Crystals of space group Cm that contain sulfur: volume per atom and density

Here we look at 7 crystals of space group Cm that contain sulfur. The table shows their volume per atom and density. We calculated these values with r2SCAN+D3(BJ), using the unnamed plane-wave code.

```
crystal,volume per atom (Å³),density (g/cm³)
K4Se5S,29.5,3.28
TiTeS,23.8,4.82
In4TeSeS2,29.9,5.07
Ga4Te3S,28.2,5.10
Zr3Se5S,25.1,5.15
WMo3SeS7,18.2,5.88
ReMo3Se2S6,18.5,6.18
```

There is a tendency in the table. Crystals with a higher density generally show a smaller volume per atom. It holds for most crystals, but not necessarily for all. Be careful with this trend. For Ga4Te3S, the density is 5.10 g/cm³ and the volume per atom is 28.2 Å³. For TiTeS, the density is 4.82 g/cm³ and the volume per atom is 23.8 Å³. Here the higher density comes with a volume per atom that is larger. The atoms of Ga4Te3S have a mean mass of 87 u. For TiTeS, the mean mass is 69 u. This difference makes Ga4Te3S the denser crystal. It does so even though Ga4Te3S has the larger volume per atom. Density is simply mean atomic mass divided by volume per atom.